# Density, volume per atom and density of states near the Fermi level of crystals of space group Pmm2

Here are 11 crystals of space group Pmm2 with their density, volume per atom and density of states near the Fermi level, all calculated with PBEsol in GPAW.

| crystal | density (g/cm³) | volume per atom (Å³) | DOS within 0.2 eV of the Fermi level (states/eV per atom) |
|---|---|---|---|
| Li2HfTa | 8.331 | 18.6 | 0.62 |
| TaMoC2 | 11.638 | 10.7 | 0.62 |
| CrMoN2 | 8.195 | 8.9 | 0.62 |
| HfTiSiGe | 8.314 | 16.3 | 0.54 |
| RbTiSeO | 3.841 | 24.7 | 0.50 |
| TaGeSnC | 8.306 | 19.2 | 0.50 |
| SiSnC2 | 4.907 | 14.5 | 0.34 |
| Zn3Ga2Pt3 | 13.168 | 14.5 | 0.33 |
| Na3Sb | 2.849 | 27.8 | 0.23 |
| CsAlTeS | 3.806 | 34.9 | 0.09 |
| Na2Cd2TeC | 4.661 | 24.4 | 0.05 |

Zn3Ga2Pt3 has the highest density in the table, 13.168 g/cm³, and Na3Sb the lowest, 2.849 g/cm³. I see a tendency for the volume per atom to be smaller in crystals whose density is higher. Li2HfTa and CrMoN2 go against this: Li2HfTa has the higher density (8.331 g/cm³ against 8.195 g/cm³), yet its volume per atom is larger, 18.6 Å³ against 8.9 Å³. The crystals that contain tantalum (3 of them) have a mean density of 9.425 g/cm³, the others one of 6.218 g/cm³. Keep in mind that calculations like these say nothing about whether each crystal can be made. Some exist only on paper.